Calculated with MACE-MPA-0 in MACE, the defect formation energy and outward shift of the neighbours of 16 nitrogen vacancies are set out below.

| crystal | crystal structure | defect | defect formation energy (eV) | mean outward shift of neighbours (Å) |
|---|---|---|---|---|
| In3AsPN | Imm2 | N vacancy, cell of 29 atoms | 0.240 | -0.068 |
| ScAlInN3 | P3m1 | N vacancy (next to 3 In and 1 Sc), cell of 47 atoms | 1.041 | -0.120 |
| Ti3NbN4 | P4/mmm | N vacancy (next to 4 Nb and 2 Ti), cell of 31 atoms | 1.214 | -0.020 |
| Si2Ge3SnN8 | Pm | N vacancy (site 2 of 8), cell of 27 atoms | 1.388 | -0.134 |
| WMoN2 | P6_3/mmc | N vacancy, cell of 31 atoms | 1.477 | -0.049 |
| Sc3AlIn2N6 | Cm | N vacancy (next to 4 In and 2 Sc), cell of 35 atoms | 1.479 | 0.000 |
| Ti4MoN5 | C2/m | N vacancy (next to 2 Mo and 4 Ti), cell of 29 atoms | 1.584 | 0.002 |
| ZrTiVN3 | P3m1 | N vacancy (next to 3 V and 3 Zr), cell of 23 atoms | 2.225 | 0.053 |
| NbV2N3 | P-6m2 | N vacancy (next to 3 Nb and 3 V), cell of 23 atoms | 2.356 | 0.005 |
| AlIn2N3 | Cm | N vacancy (site 3 of 6), cell of 23 atoms | 2.507 | 0.006 |
| ScGaN2 | R-3m | N vacancy, cell of 27 atoms | 2.991 | 0.007 |
| ScAl2In3N6 | P3m1 | N vacancy (next to 3 Al and 1 In), cell of 35 atoms | 3.115 | 0.030 |
| Zr3Si3N8 | R3 | N vacancy (next to 3 Si), cell of 27 atoms | 3.282 | 0.035 |
| Hf2Ti2CN3 | R-3m | N vacancy (next to 3 Hf and 3 Ti), cell of 31 atoms | 3.296 | 0.037 |
| Sc4InN5 | R-3m | N vacancy (site 3 of 3), cell of 29 atoms | 3.630 | 0.139 |
| AlN | P6_3/mmc | N vacancy, cell of 31 atoms | 4.269 | 0.009 |

On the whole, a larger outward shift of the neighbours goes with a higher defect formation energy. One departure from the tendency involves the N vacancy in ZrTiVN3 and the N vacancy in AlN. Although the N vacancy in ZrTiVN3 has the larger outward shift of the neighbours of the two, at 0.053 Å against 0.009 Å, its defect formation energy of 2.225 eV is lower than the 4.269 eV of the N vacancy in AlN. Each defect is neutral. Its energy is given for exchange of atoms with the pure elements.